Films that contain cadmium compared by electron affinity, ionisation energy and minimum direct gap

The table lists the electron affinity, ionisation energy and minimum direct gap of 13 films that contain cadmium. All values were calculated with HSE06@PBE in GPAW 26.7.0. Before these calculations, all structures had been relaxed with PBEsol.

\begin{tabular}{lrrrrr}
\hline
crystal & crystal structure & film & electron affinity (eV) & ionisation energy (eV) & minimum direct gap (eV) \\
\hline
MgCdF4(100) & Cmmm & 13.9 Å & 4.71 & 9.893 & 5.2 \\
CdHgS2(11-20) & P3m1 & 6.2 Å & 4.01 & 6.544 & 2.5 \\
SrCd2As2(10-11) & P-3m1 & 6.8 Å & 2.85 & 4.231 & 1.4 \\
MgCdSeS(11-20) & – & 8 Å, Se at the surface & 3.63 & 6.591 & 3.0 \\
ZnCd3Se4(11-20) & P3m1 & 6.3 Å & 3.74 & 6.436 & 2.7 \\
CdSe(110) & zinc blende & 17.2 Å & 4.44 & 6.211 & 1.8 \\
MgZn2CdS4(11-20) & P3m1 & 9.8 Å & 3.36 & 6.721 & 3.4 \\
Cd2PI(11-20) & R3m & 8.7 Å & 3.62 & 5.769 & 2.1 \\
MgCdSe2(11-20) & P3m1 & 8.5 Å & 3.71 & 6.597 & 2.9 \\
Zn2CdSeS2(100) & Imm2 & 5.9 Å & 3.54 & 6.456 & 2.9 \\
MgCd2Se3(100) & I-4m2 & 8.6 Å & 3.90 & 6.466 & 2.6 \\
ZnCdHgS3(11-20) & P3m1 & 4.0 Å & 3.67 & 6.580 & 2.9 \\
CdPbS2(11-20) & R-3m & 8.0 Å & 3.30 & 5.318 & 2.4 \\
\hline
\end{tabular}

A trend links the two properties. When the minimum direct gap is larger, the ionisation energy is usually higher as well. ZnCd3Se4(11-20) and CdHgS2(11-20) go against this trend. The minimum direct gap of ZnCd3Se4(11-20) is larger (2.7 eV against 2.5 eV). Yet its ionisation energy is lower: 6.436 eV against 6.544 eV. The 5 crystals that contain magnesium have a mean minimum direct gap of 3.4 eV. The others have a mean of 2.3 eV. For minimum direct gap, MgCdF4(100) stands at the top with 5.2 eV. SrCd2As2(10-11) stands at the bottom with 1.4 eV.